### Calculated formation energy and band gap for crystals that contain strontium

Below are 15 crystals that contain strontium with their formation energy and band gap, all computed at the r2SCAN level using GPAW 26.7.0.

\begin{tabular}{lrr}
\hline
crystal & formation energy (eV/atom) & band gap (eV) \\
\hline
SrCaZr2O6 (I-42m) & -3.566 & 4.3 \\
Sr3HfNb2O9 (P4/mmm) & -3.264 & 0.0 \\
Sr2HfSnO6 (C2/m) & -3.075 & 5.0 \\
BaSrHfSnO6 (P4/mmm) & -3.042 & 2.6 \\
SrLaCuO4 (Cmmm) & -2.450 & 0.0 \\
SrAuAs (P6\_3/mmc) & -1.065 & 0.0 \\
SrHfSb2 (R-3m) & -0.933 & 0.0 \\
Sr4BiSb4P3 (I4mm) & -0.726 & 0.0 \\
SrLaAuSi3 (Amm2) & -0.722 & 0.0 \\
Rb5Sr2Bi3 (I4/mmm) & -0.696 & 0.3 \\
Sr4Bi3Sb4P (I4mm) & -0.603 & 0.0 \\
SrCu2As2 (P-3m1) & -0.501 & 0.0 \\
BaSrPb6 (Fm-3m) & -0.457 & 0.0 \\
SrTe2C2N2 (C2/c) & -0.266 & 2.7 \\
SrAs2C (R-3m) & 0.056 & 1.0 \\
\hline
\end{tabular}

No clear link between formation energy and band gap appears in these data. Of all entries, SrAs2C has the highest formation energy, at 0.056 eV/atom, and SrCaZr2O6 the lowest, at -3.566 eV/atom. Calculations of this kind do not show whether all of these crystals can be made, and some exist only on paper.